# Calculated maximum gap near the Fermi level and substitution energy of strontium-doped crystals

Using GPAW with PBEsol, we calculated the maximum gap near the Fermi level and substitution energy of 9 strontium-doped crystals. The table summarizes the values.

| crystal | crystal structure | defect | max. gap near the Fermi level (eV) | substitution energy (eV) |
|---|---|---|---|---|
| K3NaS2O8 | P-3m1 | Sr-doped, cell of 42 atoms | 5.2 | 1.3 |
| NaI | I4/mmm | Sr-doped, −1.2% biaxial strain in the (001) plane, cell of 32 atoms | 3.6 | 0.9 |
| KClO3 | R3m | Sr-doped, cell of 35 atoms | 4.5 | 0.5 |
| Ba3Sc2S6 | I4/mmm | Sr-doped, cell of 33 atoms | 1.0 | 0.4 |
| Ba3Hf2SnO9 | P4/mmm | Sr-doped, cell of 30 atoms | 2.8 | 0.2 |
| Ba2ZrSnO6 | P4/mmm | Sr-doped, cell of 30 atoms | 2.4 | 0.1 |
| Ba3AlAs3 | Cmce | Sr-doped, cell of 28 atoms | 0.6 | 0.1 |
| BaSnO3 | cubic perovskite | Sr-doped, cell of 35 atoms | 0.9 | 0.1 |
| Ba2HfTiO6 | Fm-3m | Sr-doped, cell of 40 atoms | 2.4 | 0.0 |

- The maximum gap near the Fermi level and the substitution energy mostly move in the same direction. A crystal with a larger maximum gap near the Fermi level usually also has a higher substitution energy.
- Compare Sr-doped Ba2HfTiO6 and Sr-doped Ba3AlAs3: the maximum gap near the Fermi level is larger for Sr-doped Ba2HfTiO6 (2.4 eV as opposed to 0.6 eV), yet the substitution energy of Sr-doped Ba2HfTiO6 is lower, at 0.0 eV against 0.1 eV.
- The highest substitution energy in the table belongs to Sr-doped K3NaS2O8 (1.3 eV), and the lowest belongs to Sr-doped Ba2HfTiO6 (0.0 eV).

For these defects, which are neutral, the energies are based on exchanging atoms with the pure elements.